Band gap on the k-point mesh and net spin moment per atom across a set of crystals that contain calcium

The table gives calculated values of the band gap on the k-point mesh and net spin moment per atom for 11 crystals that contain calcium. The calculations were done in VASP with r2SCAN. The crystal structures used here had been relaxed beforehand with a different method, PBE+U. Zero stands for any gap under 0.1 eV. The mean atomic mass does not come from the calculations, since it is fixed by the chemical formula.

| crystal | structure | gap on the k-point mesh (eV) | mean atomic mass (u) | net moment per atom (μB) |
|---|---|---|---|---|
| SrCa2V2O8 | R-3m | 3.6 | 30.6 | 0.001 |
| CaV4O7 | C2/c | 0.4 | 29.7 | 0.666 |
| Ca2MnP2O9 | C2/c | 0.8 | 24.4 | 0.214 |
| CaCr3Ni4O12 | Im-3 | 0.0 | 31.1 | 0.600 |
| Ca6Cr5O15 | P1 | 0.5 | 28.5 | 0.077 |
| Na2CaFeF7 | Ima2 | 2.8 | 25.0 | 0.455 |
| CaCr3NiO8 | R-3m | 0.0 | 29.4 | 0.615 |
| CaCrOF4 | Fdd2 | 0.9 | 26.3 | 0.286 |
| Ca2FeB2O6 | P2_1/c | 1.4 | 23.1 | 0.000 |
| Ca3FeGe2O8 | C2/c | 0.9 | 32.1 | 0.286 |
| CaLaCo3O7 | P2_1 | 0.4 | 39.0 | 0.333 |

The net spin moment per atom and the band gap on the k-point mesh tend to move in opposite directions, so a larger net spin moment per atom usually comes with a smaller band gap on the k-point mesh. An exception is Na2CaFeF7: its net spin moment per atom is larger than that of Ca6Cr5O15 (0.455 μB against 0.077 μB), yet its band gap on the k-point mesh is larger (2.8 eV against 0.5 eV). The net spin moment per atom ranges from 0.000 μB for Ca2FeB2O6 up to 0.666 μB for CaV4O7.